We calculated the band gaps of 12 crystals of space group Fm-3m. The method was HSE06@PBE, and the program was GPAW. The results are in the table. We did not relax the structures here. That had been done earlier with r2SCAN. The mean atomic mass in the table followed directly from each formula.

```
crystal    band gap (eV)  mean atomic mass (u)
Na2TeBr6             2.4                 72.56
K2SiF6               9.9                 24.47
KLaHf2O6             4.9                 63.10
K2SnF6               7.9                 34.54
Ba2BiSbO6            2.7                 70.14
RbK2BiCl6            4.7                 58.53
Na2TaNbO6            3.8                 41.58
Cs2TeI6              1.9                128.31
K2GeF6               8.7                 29.42
Na3InF6              7.0                 29.78
K2PbF6               5.5                 44.38
LiRePb2O6            2.5                 70.35
```

We saw a tendency in the table. Where the mean atomic mass was higher, the band gap was mostly smaller. The tendency failed for KLaHf2O6 and Na2TaNbO6. KLaHf2O6 had a higher mean atomic mass (63.10 u against 41.58 u). But its band gap of 4.9 eV was larger than the 3.8 eV of Na2TaNbO6. We followed one group downward: K2SiF6 9.9 eV, K2GeF6 8.7 eV, K2SnF6 7.9 eV, K2PbF6 5.5 eV. The band gap dropped at each step.